# Lattice parameter a, formation energy and density of crystals of space group Pmc2_1 that contain germanium

The table lists the lattice parameter a, formation energy and density of 12 crystals of space group Pmc2_1 that contain germanium, calculated with r2SCAN in the unnamed plane-wave code. Mean atomic masses were taken from the formulas and did not come from the calculations.

```
crystal	mean atomic mass (u)	a (Å)	formation energy (eV/atom)	density (g/cm³)
PdIrGe2	110.97	3.635	-0.415	11.63
CoNiGe2	65.72	3.397	-0.187	8.34
Zr2WMoSi4Ge4	72.09	4.722	-0.186	7.63
NiIrGe2	99.04	3.524	-0.309	11.36
NiPdSiGe	66.46	3.443	-0.394	7.88
NiPtSiGe	88.62	3.491	-0.471	10.42
CoPdGe2	77.65	3.454	-0.258	8.93
CoNiSiGe	54.59	3.306	-0.294	7.31
NiPtGe2	99.76	3.570	-0.367	11.15
PdPtSiGe	100.55	3.590	-0.522	10.70
Pd2SiGe	78.39	3.527	-0.455	8.42
NiPdGe2	77.59	3.505	-0.331	8.76
```

At 4.722 Å, Zr2WMoSi4Ge4 showed the largest lattice parameter a of the table. CoNiSiGe showed the smallest lattice parameter a, at 3.306 Å. A higher mean atomic mass generally went together with a larger lattice parameter a. One exception was NiIrGe2: its mean atomic mass was higher than that of Zr2WMoSi4Ge4 (99.04 u against 72.09 u), yet its lattice parameter a was smaller (3.524 Å against 4.722 Å). The mean lattice parameter a was 3.462 Å for the 7 crystals that contain nickel, and 3.786 Å for the rest.